In this example, CP2K and PBEsol were used to calculate the band gap and ionisation energy for 8 films that contain nitrogen, and the results are collected in the table below. Before these calculations, the crystal structures had been relaxed with PBE.

\begin{tabular}{lrrrr}
\hline
crystal & crystal structure & film & band gap (eV) & ionisation energy (eV) \\
\hline
ZnGeN2(11-20) & R3m & 9.7 Å & 0.3 & 5.43 \\
InAlN2(110) & I-42d & 6.7 Å & 0.9 & 5.30 \\
Sc4AlInN6(010) & Cmmm & 6.7 Å & 0.9 & 3.77 \\
Ga3AlN4(11-20) & P3m1 & 4.8 Å & 1.3 & 5.59 \\
Si2GeN4(010) & P2\_1/m & 6.0 Å & 1.5 & 6.35 \\
ZrTiN2O(010) & Cc & 5.4 Å & 1.8 & 5.86 \\
BN(110) & zinc blende & 7.7 Å & 2.3 & 6.59 \\
AlN(11-20) & wurtzite & 9.4 Å & 2.9 & 5.96 \\
\hline
\end{tabular}

A quick scan shows that the band gap ranges from 0.3 eV for ZnGeN2(11-20) up to 2.9 eV for AlN(11-20). Next, compare band gap and ionisation energy. In this table, a larger band gap usually goes along with a higher ionisation energy. Looking closely, Sc4AlInN6(010) and ZnGeN2(11-20) do not fit the pattern. The band gap is 0.9 eV for Sc4AlInN6(010) and 0.3 eV for ZnGeN2(11-20), while the ionisation energy is 3.77 eV for Sc4AlInN6(010) and 5.43 eV for ZnGeN2(11-20), so the ionisation energy of Sc4AlInN6(010) is lower.